# Band gaps in a set of crystals of three elements

Here we have calculated the band gaps for 10 crystals of three elements, using GLLB-SC as the method and GPAW 26.7.0 as the program, and collected the results in a table. The structures used here were not relaxed with the same method but had been relaxed beforehand with rev-vdW-DF2. The mean atomic mass is listed only for comparison, since it can be found from the formula without any calculation.

| crystal | band gap (eV) | mean atomic mass (u) |
|---|---|---|
| PbTiO3 (P4mm) | 3.174 | 60.6 |
| CdSn5S6 (Cmm2) | 0.542 | 74.9 |
| Bi2Te2Se (R3m) | 0.926 | 150.4 |
| WTeS (Cm) | 1.436 | 114.5 |
| Ge4Te3S (Pm) | 0.520 | 88.2 |
| ZnSn2F6 (Immm) | 5.033 | 46.3 |
| Tl3As5O9 (P31m) | 4.760 | 66.6 |
| BaGeCl4 (P4/nmm) | 4.566 | 58.6 |
| W2SeS3 (P2_1/m) | 1.455 | 90.5 |
| GeSnS2 (Pmc2_1) | 1.468 | 63.9 |

Reading down the column, we find that the band gap is largest for ZnSn2F6, at 5.033 eV, and smallest for Ge4Te3S, at 0.520 eV. In most cases, the crystal with the higher mean atomic mass of a pair is also the one whose band gap is smaller, so one property tends to fall as the other rises. An exception can be found in Bi2Te2Se and Ge4Te3S. With 150.4 u, Bi2Te2Se has a higher mean atomic mass than Ge4Te3S with 88.2 u, yet its band gap (0.926 eV) is larger than the band gap of Ge4Te3S (0.520 eV). A second exception comes from WTeS and CdSn5S6. Of the two, WTeS has the higher mean atomic mass, 114.5 u against 74.9 u, yet its band gap of 1.436 eV is larger than the 0.542 eV of CdSn5S6. Averaged over the 5 crystals that contain sulfur, the band gap is 1.084 eV. For all the other crystals, the average is 3.692 eV.